## Sheets that contain tellurium and their mean nearest-neighbour distance, energy above the bulk and band gap

I calculated the mean nearest-neighbour distance, energy above the bulk and band gap of 13 sheets that contain tellurium with HSE06+D3, running VASP, and set out the values in the table below.

<table>
<tr><th>crystal</th><th>form</th><th>mean nearest-neighbour distance (Å)</th><th>energy above the bulk (J/m²)</th><th>band gap (eV)</th></tr>
<tr><td>GeSbTe3</td><td>2 layers</td><td>2.648</td><td>0.22</td><td>0.89</td></tr>
<tr><td>Bi2Te3</td><td>3 layers</td><td>3.083</td><td>0.24</td><td>0.90</td></tr>
<tr><td>Sb2Te2Se</td><td>single layer</td><td>2.903</td><td>0.25</td><td>1.02</td></tr>
<tr><td>As2Te2S</td><td>3 layers</td><td>2.733</td><td>0.27</td><td>1.16</td></tr>
<tr><td>SiSbTe3</td><td>2 layers</td><td>2.583</td><td>0.21</td><td>1.28</td></tr>
<tr><td>InSiTe3</td><td>2 layers</td><td>2.561</td><td>0.21</td><td>1.28</td></tr>
<tr><td>ScSiTe3</td><td>single layer</td><td>2.553</td><td>0.20</td><td>1.33</td></tr>
<tr><td>In2TeSe</td><td>2 layers</td><td>2.739</td><td>0.19</td><td>1.55</td></tr>
<tr><td>YSiTe3</td><td>3 layers</td><td>2.587</td><td>0.19</td><td>1.56</td></tr>
<tr><td>InGeTe3</td><td>single layer</td><td>2.626</td><td>0.21</td><td>1.61</td></tr>
<tr><td>Sn4TeS7</td><td>single layer</td><td>2.590</td><td>0.20</td><td>1.62</td></tr>
<tr><td>SiBiTe3</td><td>single layer</td><td>2.599</td><td>0.20</td><td>1.97</td></tr>
<tr><td>SiTe2</td><td>single layer</td><td>2.509</td><td>0.17</td><td>2.21</td></tr>
</table>

I find that energy above the bulk and band gap tend to move in opposite directions: where the energy above the bulk is higher, the band gap is usually smaller. Consider As2Te2S and GeSbTe3. The energy above the bulk is 0.27 J/m² for As2Te2S and 0.22 J/m² for GeSbTe3, so As2Te2S has the higher energy above the bulk. Its band gap, however, is larger: 1.16 eV, as against 0.89 eV.

I find another exception in InGeTe3 and ScSiTe3. With an energy above the bulk of 0.21 J/m², InGeTe3 exceeds ScSiTe3 (0.20 J/m²), but the band gap of InGeTe3, 1.61 eV, is larger than the 1.33 eV found for ScSiTe3. Of the crystals in the table, As2Te2S has the highest energy above the bulk, 0.27 J/m², and SiTe2 the lowest, 0.17 J/m². The 6 crystals that contain silicon have a mean energy above the bulk of 0.20 J/m², the others one of 0.23 J/m².